Calculated formation energy, band gap and effective electron mass for crystals of four elements

The rows hold 16 crystals of four elements. Their formation energy, band gap and effective electron mass are calculated values, obtained with PBE in VASP 6.6.1. Mean atomic masses follow from the formulas. They are not results of the calculations.

```
crystal      structure  formation energy (eV/atom)  mean atomic mass (u)  band gap (eV)  electron mass (mₑ)
CsAu3AsCl         P3m1                     -0.3926                   139           0.63                0.20
LaCuAsCl           R3m                     -0.8881                    78           1.83                1.19
Zn2CdSeS2         P3m1                     -0.6771                    64           0.54                0.11
V4Co4Si3Sn       P-43m                     -0.4160                    54           0.52                0.44
NaMn2InS4        I-42m                     -0.7344                    47           1.56                1.75
Ca6SbAsN2        Fm-3m                     -1.0907                    47           0.56                0.21
CaZn3Cd2O6        P3m1                     -1.4682                    46           0.47                0.16
MgZn2Cd2O5         R3m                     -1.4590                    46           0.30                0.09
Ba3CaTi4O12      Im-3m                     -3.0797                    42           1.74                0.59
Sc2Ga2InN5        R-3m                     -0.6709                    41           0.96                0.34
K2TiWO6            R3m                     -2.4158                    41           2.16                1.08
Zn3AlGaO6           Pm                     -1.8334                    35           1.23                0.22
YAlGa2O6            R3                     -2.4924                    35           3.35                0.33
ScAlGa6O12          P1                     -2.1517                    34           2.49                0.29
Al5InWO12           P1                     -2.5168                    33           2.91                2.92
Na4SiGeS6           Cm                     -0.9160                    32           2.33                1.45
```

Al5InWO12 has the largest effective electron mass in the table, 2.92 mₑ. MgZn2Cd2O5 has the smallest effective electron mass, 0.09 mₑ. Effective electron mass and band gap go together, as a rule. A larger effective electron mass mostly comes with a larger band gap. NaMn2InS4 and YAlGa2O6 go against this. NaMn2InS4 has the larger effective electron mass (1.75 mₑ against 0.33 mₑ) but the smaller band gap (1.56 eV against 3.35 eV). Compare also V4Co4Si3Sn and Zn3AlGaO6. V4Co4Si3Sn has the larger effective electron mass: 0.44 mₑ, while Zn3AlGaO6 has 0.22 mₑ. Its band gap is nevertheless smaller: 0.52 eV, while Zn3AlGaO6 has 1.23 eV.